# Calculated defect formation energy and density of states near the Fermi level of point defects in crystals that contain carbon

Calculated values (r2SCAN, VASP) of the defect formation energy and density of states near the Fermi level are tabulated for 9 point defects in crystals that contain carbon.

\begin{tabular}{lrrrr}
\hline
crystal & crystal structure & defect & defect formation energy (eV) & DOS within 0.4 eV of the Fermi level (states/eV per atom) \\
\hline
Si3C & P3m1 & C-on-Si antisite (site 3 of 9), cell of 36 atoms & -0.6 & 0.2 \\
ZrTa5C6 & P-3m1 & Ta vacancy (site 1 of 3), cell of 47 atoms & 5.3 & 0.2 \\
Si9GeC4 & Cm & Si vacancy (site 5 of 9), cell of 41 atoms & 1.9 & 0.2 \\
MoSiC2 & P3m1 & Mo vacancy (site 2 of 2), cell of 31 atoms & 3.3 & 0.4 \\
Zr2CS & P6\_3/mmc & S interstitial, cell of 33 atoms & 5.0 & 0.2 \\
ZrHf2CN2 & P3m1 & Hf vacancy (next to 3 C and 3 N), cell of 23 atoms & 4.6 & 0.2 \\
Hf6Al2CN & C2/m & Al vacancy, cell of 29 atoms & 3.1 & 0.5 \\
Hf2InC & P6\_3/mmc & C interstitial, cell of 33 atoms & 2.6 & 0.3 \\
Zr3C2 & R-3c & Zr vacancy, cell of 29 atoms & 3.8 & 0.6 \\
\hline
\end{tabular}

- The highest defect formation energy in the table is found for the Ta vacancy in ZrTa5C6 (5.3 eV), the lowest for the C-on-Si antisite in Si3C (-0.6 eV).
- Sorting by the density of states near the Fermi level gives no clear ordering of the defect formation energy.
- Mean defect formation energy: 4.7 eV for the 4 crystals that contain zirconium, 2.1 eV for all others.